Calculated band gap and effective electron mass of crystals that contain sulfur

PBE calculations in PySCF give the band gap and effective electron mass of the 8 crystals that contain sulfur listed here. The crystal structures come from an earlier relaxation with PBE+D3(BJ). Unlike the other columns, the mean atomic mass comes from the formula alone.

```json
[
  {"crystal": "WMoSe2S2 (P-6m2)", "band gap (eV)": 0.56, "mean atomic mass (u)": 83.64, "electron mass (mₑ)": 0.64},
  {"crystal": "WSeS (P-6m2)", "band gap (eV)": 0.55, "mean atomic mass (u)": 98.29, "electron mass (mₑ)": 0.57},
  {"crystal": "HfS2 (CdI2 type)", "band gap (eV)": 0.97, "mean atomic mass (u)": 80.87, "electron mass (mₑ)": 0.56},
  {"crystal": "Hf3SeS5 (P31m)", "band gap (eV)": 0.85, "mean atomic mass (u)": 86.08, "electron mass (mₑ)": 0.54},
  {"crystal": "HfPtSe2S2 (Pm)", "band gap (eV)": 0.42, "mean atomic mass (u)": 99.27, "electron mass (mₑ)": 0.49},
  {"crystal": "WSeS (P6_3mc)", "band gap (eV)": 0.82, "mean atomic mass (u)": 98.29, "electron mass (mₑ)": 0.47},
  {"crystal": "PtSnS4 (P2/m)", "band gap (eV)": 0.67, "mean atomic mass (u)": 73.67, "electron mass (mₑ)": 0.46},
  {"crystal": "HfSnSe3S (P3m1)", "band gap (eV)": 0.49, "mean atomic mass (u)": 94.36, "electron mass (mₑ)": 0.39}
]
```

No clear link between band gap and effective electron mass appears in these data. Of all entries, WMoSe2S2 has the largest effective electron mass (0.64 mₑ) and HfSnSe3S the smallest (0.39 mₑ). For the 3 crystals that contain tungsten, the mean effective electron mass is 0.56 mₑ. For the rest it is 0.49 mₑ.